Here we look at 8 crystals of two elements. Their density of states near the Fermi level, net spin moment per atom and degree of spin polarisation near the Fermi level were calculated with LDA in Quantum ESPRESSO and are given in the table. The geometries were not relaxed in this step, but earlier with r2SCAN. The column with the mean atomic mass needs no calculation, since the formula fixes it.

```
crystal	DOS within 0.2 eV of the Fermi level (states/eV per atom)	net moment per atom (μB)	mean atomic mass (u)	degree of spin polarisation (%)
CoRu (CsCl type)	2.1	0.88	80.0	47
LaFe5 (P6/mmm)	1.2	1.85	69.7	36
FeTe (NiAs type)	1.2	1.15	91.7	49
FeCo3 (Cu3Au type)	1.1	1.83	58.2	67
MnCo (CsCl type)	1.1	2.00	56.9	82
MoO2 (rutile)	1.0	0.45	42.6	31
Mn2N (P-31m)	0.9	1.29	41.3	10
MnAl2 (P4/mmm)	0.7	0.38	36.3	7
```

Crystals with a larger net spin moment per atom mostly have a higher degree of spin polarisation near the Fermi level as well. The tendency does not hold everywhere. Compare LaFe5 and FeTe: the net spin moment per atom is 1.85 μB for LaFe5 and 1.15 μB for FeTe, while the degree of spin polarisation near the Fermi level is 36 % for LaFe5 and 49 % for FeTe, so the degree of spin polarisation near the Fermi level of LaFe5 is lower. The net spin moment per atom is almost identical for LaFe5 and FeCo3, 1.85 μB against 1.83 μB, yet their degrees of spin polarisation near the Fermi level differ clearly, 36 % against 67 %.